**Defect formation energy and gap between filled and empty levels across point defects in crystals that contain zinc**

Each row holds one of 9 point defects in crystals that contain zinc, with its defect formation energy and gap between filled and empty levels as calculated by PBEsol in ABINIT.

```
crystal     crystal structure                                                                 defect  defect formation energy (eV)  gap between filled and empty levels (eV)
Zn2Al3InO8                 Cm                              O vacancy (site 5 of 8), cell of 27 atoms                         4.282                                       2.1
Zn3SeS2                 I-4m2  Se vacancy, −1.5% biaxial strain in the (001) plane, cell of 29 atoms                         3.172                                       1.9
Zn3P2S8                 P-4n2                              S vacancy (3-fold site), cell of 25 atoms                         1.949                                       1.8
Ba2ZnO3                  C2/c                              O vacancy (site 3 of 4), cell of 23 atoms                         4.179                                       1.5
ZnCdSeS                  P3m1                                           Se vacancy, cell of 35 atoms                         3.394                                       1.4
Zn2SiGeN4                  Pc                                      Si interstitial, cell of 33 atoms                         5.873                                       0.7
MgZn2O3                 P-3m1   Zn vacancy, +3% biaxial strain in the (0001) plane, cell of 23 atoms                         4.694                                       0.0
Zn2SeS                     Cm                             Zn vacancy (site 2 of 6), cell of 23 atoms                         3.063                                       0.0
Zn4Hg2SeS5                R3m                             Zn vacancy (site 1 of 4), cell of 35 atoms                         2.844                                       0.0
```

The S vacancy in Zn3P2S8 shows the lowest defect formation energy (1.949 eV), while the Si interstitial in Zn2SiGeN4 shows the highest (5.873 eV). We see no clear link between the gap between filled and empty levels and the defect formation energy across this table. The defects are neutral, and their energies refer to atoms exchanged with the pure elements.